The table lists the net spin moment per atom and formation energy of 13 crystals of space group Pmmm, calculated with PBE in VASP. Mean atomic mass: from the formula, not computed.

```
crystal        mean atomic mass (u)  net moment per atom (μB)  formation energy (eV/atom)
LiScMn2O4                     28.22                       0.0                       -2.02
Cr3GeO8                       29.72                       0.5                       -1.83
CaFeSO                        36.00                       0.8                       -1.32
NbCr3C4                       37.12                       0.6                       -0.02
LiMnFeNi                      44.10                       1.7                        0.17
Cr3TlB4                       50.45                       0.1                       -0.11
MnFe2Co                       56.39                       2.0                        0.02
Fe2CoCu                       58.54                       1.7                        0.09
V9AlAu2                       73.28                       0.2                       -0.10
Ba3Fe4As4                     85.01                       1.0                       -0.31
Fe2CoNi2Pd2Pt                 86.99                       1.3                       -0.08
Co2NiPt                       92.91                       1.2                       -0.04
CoNiPtRu                     103.44                       0.8                        0.09
```

LiScMn2O4 sits at the bottom in formation energy with -2.02 eV/atom. LiMnFeNi sits at the top with 0.17 eV/atom. A larger net spin moment per atom mostly goes with a higher formation energy in this table. Fe2CoNi2Pd2Pt runs against this: its net spin moment per atom is larger than that of CoNiPtRu (1.3 μB against 0.8 μB), yet its formation energy is lower (-0.08 eV/atom against 0.09 eV/atom). Of the listed crystals, 3 contain oxygen. Their mean formation energy is -1.72 eV/atom, against -0.03 eV/atom for the remainder.